### Calculated mean nearest-neighbour distance, density and band gap of crystals that contain arsenic

We ran r2SCAN+D4 calculations in the unnamed plane-wave code for 12 crystals that contain arsenic. The table shows the resulting mean nearest-neighbour distance, density and band gap. The column with mean atomic mass needs no calculation. The formula fixes it.

```
crystal	structure	mean nearest-neighbour distance (Å)	mean atomic mass (u)	density (g/cm³)	band gap (eV)
AlB2As3	P-6m2	2.092	46	4.2	0.000
BiSbAsPO8	Pm	1.689	47	5.6	3.994
Cu3AsSeS3	R3m	2.276	55	4.9	0.000
Cu3AsSe2S2	Cmm2	2.292	61	5.2	0.000
Ga2AsP	R3m	2.375	61	4.8	1.530
AlSb2AsP2	P3m1	2.499	68	3.9	0.000
InBAs2	R3m	2.224	69	5.6	0.000
Cu3AsSe4	P-43m	2.383	73	5.7	0.000
As2Se3	C2/m	2.480	77	5.3	0.773
Ga2SbAs	P-4m2	2.518	84	5.5	0.319
MgCd5As4	P-42m	2.716	89	5.8	0.000
Al2InBi2As	Cm	2.595	110	6.1	0.000
```

Of all crystals here, MgCd5As4 has the largest mean nearest-neighbour distance (2.716 Å) and BiSbAsPO8 the smallest mean nearest-neighbour distance (1.689 Å). A higher mean atomic mass tends to go with a larger mean nearest-neighbour distance. Not all crystals follow this. InBAs2 has a higher mean atomic mass than Ga2AsP, 69 u against 61 u. Its mean nearest-neighbour distance, 2.224 Å, is still smaller than the 2.375 Å of Ga2AsP.